# Crystals that contain zirconium: band gaps

The data cover 9 crystals that contain zirconium. Their band gaps were computed in VASP 6.6.1 at the HSE03 level. The crystal structures had been relaxed with PBE before these calculations. The mean atomic mass is not a result of the calculations. It follows from the formula.

| crystal | structure | band gap (eV) | mean atomic mass (u) |
|---|---|---|---|
| Ba2ZrTiO6 | Fm-3m | 3.49 | 51.0 |
| ZrHf3O8 | I-42m | 5.78 | 62.9 |
| ZrHfPb2O6 | Amm2 | 3.49 | 78.0 |
| Ba2ZrSnO6 | Fm-3m | 5.19 | 58.1 |
| ZrGeO4 | Cmmm | 2.67 | 38.0 |
| ZrHfO4 | Pc | 5.11 | 55.6 |
| ZrHf3O8 | C2/c | 5.76 | 62.9 |
| Zr2TiGeO8 | Pmmm | 2.77 | 35.9 |
| ZrHf2TiO8 | P1 | 4.55 | 52.0 |

- The mean atomic mass mostly rises with the band gap. Crystals with a larger band gap usually show a higher mean atomic mass.
- Ba2ZrSnO6 and ZrHfPb2O6 form an exception. The band gap of Ba2ZrSnO6 is 5.19 eV, against 3.49 eV for ZrHfPb2O6. The mean atomic mass of Ba2ZrSnO6 is 58.1 u, which is lower than the 78.0 u of ZrHfPb2O6.
- ZrHf3O8 (I-42m) has the largest band gap, with 5.78 eV. ZrGeO4 has the smallest, with 2.67 eV.